Crystals of space group P2_1/c compared by band gaps

Calculations with PBE, run in SIESTA, supplied the band gaps of the 8 crystals of space group P2_1/c collected in the table below. The mean atomic mass does not come from the calculations at all but simply from the composition in the formula. It is common for PBE to give band gaps that are smaller than measured values.

```
crystal    mean atomic mass (u)  band gap (eV)
ZnAg2O2                   62.62           0.00
RuAs4                     80.15           0.00
WO2                       71.95           0.00
RhSi                      65.50           0.00
LiLa2RuO6                 48.18           0.35
LaCuS2                    66.64           1.32
NbNO                      40.97           1.58
SiGeO4                    27.45           2.48
```

The band gap and the mean atomic mass tend to pull in opposite directions: where the band gap is larger, the mean atomic mass is usually lower. Not every crystal follows suit. Although LaCuS2 exceeds ZnAg2O2 in band gap, with 1.32 eV against 0.00 eV, its mean atomic mass of 66.64 u is higher than that of ZnAg2O2, which is 62.62 u.